For 13 films that contain nitrogen we calculated the surface energy and density of states near the Fermi level with PBEsol in VASP, and the results are in the table below.

```
crystal         crystal structure    film  surface energy (J/m²)  DOS within 0.2 eV of the Fermi level (states/eV per atom)
Ti2SnBrN3(110)             P4/mmm   8.6 Å                 −0.172                                                       0.29
AlB2PN2(100)                 Imm2   3.8 Å                  2.345                                                       0.38
Zr3Hf2N5(010)                Immm   9.1 Å                  1.711                                                       0.40
Zr2Ti3N5(001)                C2/m  14.6 Å                  2.142                                                       0.45
ZrHfTiN3(010)                Imm2   8.9 Å                  1.617                                                       0.45
TiWN2(10-10)                P-3m1   4.9 Å                  2.231                                                       0.50
HfTiNbN3(110)                I4mm   4.4 Å                  1.512                                                       0.51
Ta2WCN2(010)                 Amm2   5.8 Å                  3.644                                                       0.51
Nb3VN4(11-20)               P-6m2   5.8 Å                  2.796                                                       0.72
Hf3AlN(110)                  Cmcm   9.5 Å                  2.471                                                       0.85
TaNb2N3(010)                 Amm2   4.4 Å                  3.337                                                       0.93
ZrTiN(100)                 Pmn2_1   4.7 Å                  2.486                                                       1.01
Re3N(11-20)                 P-6m2   4.2 Å                  3.975                                                       1.10
```

On the whole, the density of states near the Fermi level and the surface energy go up together: a higher density of states near the Fermi level tends to come with a higher surface energy. HfTiNbN3(110) and AlB2PN2(100) go the other way. Although the density of states near the Fermi level of HfTiNbN3(110) (0.51 states/eV per atom) is higher than that of AlB2PN2(100) (0.38 states/eV per atom), the surface energy of HfTiNbN3(110) (1.512 J/m²) is lower than that of AlB2PN2(100) (2.345 J/m²). The density of states near the Fermi level ranges from 0.29 states/eV per atom for Ti2SnBrN3(110) up to 1.10 states/eV per atom for Re3N(11-20).